Calculated ionisation energy, surface energy, electron affinity and minimum direct gap for films that contain indium

All 12 films that contain indium in the table were calculated in VASP with PBE, and the ionisation energy, surface energy, electron affinity and minimum direct gap given are the resulting values.

| crystal | crystal structure | film | ionisation energy (eV) | surface energy (J/m²) | electron affinity (eV) | minimum direct gap (eV) |
|---|---|---|---|---|---|---|
| Sc2InN3(001) | Immm | 19.4 Å | 3.73 | 2.50 | 3.226 | 0.5 |
| GaIn4Sb5(11-20) | R3m | 9.3 Å | 4.58 | 0.34 | 3.865 | 0.7 |
| Sc3InN4(010) | P2_1/m | 6.5 Å | 4.09 | 2.10 | 3.154 | 0.9 |
| InN(11-20) | wurtzite | 7.2 Å | 5.35 | 1.25 | 4.821 | 0.6 |
| GaIn3N4(010) | Cm | 8.7 Å | 5.36 | 1.23 | 4.872 | 0.5 |
| In4AsP2N(11-20) | R3m | 10.2 Å | 5.02 | 0.36 | 4.580 | 0.4 |
| InP(110) | zinc blende | 16.9 Å | 5.17 | 0.58 | 4.291 | 0.9 |
| GaInSb2(11-20) | P3m1 | 6.8 Å | 4.89 | 0.34 | 4.325 | 1.0 |
| Sc4AlInN6(010) | Cmmm | 6.7 Å | 3.69 | 0.95 | 2.713 | 1.0 |
| GaInBAs3(11-20) | P3m1 | 3.9 Å | 5.31 | 0.20 | 3.775 | 1.6 |
| Ga2InN3(010) | Cm | 5.0 Å | 5.09 | 1.50 | 4.463 | 0.6 |
| AlGaInAs3(11-20) | P3m1 | 10.4 Å | 5.03 | 0.52 | 4.119 | 1.0 |

The electron affinity is largest for GaIn3N4(010) and smallest for Sc4AlInN6(010), at 4.872 eV and 2.713 eV respectively. On the whole, crystals with a larger electron affinity also have a higher ionisation energy, though the trend is not strict. One exception is In4AsP2N(11-20) against GaInBAs3(11-20): In4AsP2N(11-20) has the larger electron affinity (4.580 eV against 3.775 eV), yet its ionisation energy is lower, at 5.02 eV compared with 5.31 eV.